Distance to the site's neighbours and change in volume per atom of point defects in crystals that contain oxygen

The table below lists the distance to the site's neighbours and change in volume per atom of 8 point defects in crystals that contain oxygen, calculated with PBEsol in the unnamed code.

<table>
<tr><th>crystal</th><th>crystal structure</th><th>defect</th><th>mean distance to neighbours (Å)</th><th>change in volume (%)</th></tr>
<tr><td>Ag2SO3</td><td>P2_1/c</td><td>Bi-doped, cell of 48 atoms</td><td>2.08</td><td>1.55</td></tr>
<tr><td>GeNi2O4</td><td>spinel</td><td>B-doped, cell of 28 atoms</td><td>1.53</td><td>-5.03</td></tr>
<tr><td>LaAlO3</td><td>R-3c</td><td>25% Ni</td><td>1.93</td><td>0.68</td></tr>
<tr><td>TiWO5</td><td>Pmn2_1</td><td>10% F</td><td>2.01</td><td>-0.02</td></tr>
<tr><td>CaGe2O5</td><td>P-1</td><td>5% Se</td><td>2.35</td><td>4.77</td></tr>
<tr><td>ZrO2</td><td>P2_1/c</td><td>Gd-doped, cell of 24 atoms</td><td>2.28</td><td>2.85</td></tr>
<tr><td>Bi2SeO2</td><td>I4/mmm</td><td>Li-doped, cell of 25 atoms</td><td>2.05</td><td>-0.52</td></tr>
<tr><td>MgTi2O5</td><td>Cmcm</td><td>P-doped, cell of 48 atoms</td><td>2.43</td><td>3.07</td></tr>
</table>

Crystals with a larger change in volume per atom tend to have a larger distance to the site's neighbours as well, though the trend is not strict. Among the crystals that break the pattern are LaAlO3 with 25% Ni and Li-doped Bi2SeO2, where a larger change in volume per atom for LaAlO3 with 25% Ni (0.68 % against -0.52 %) goes with a smaller distance to the site's neighbours (1.93 Å against 2.05 Å).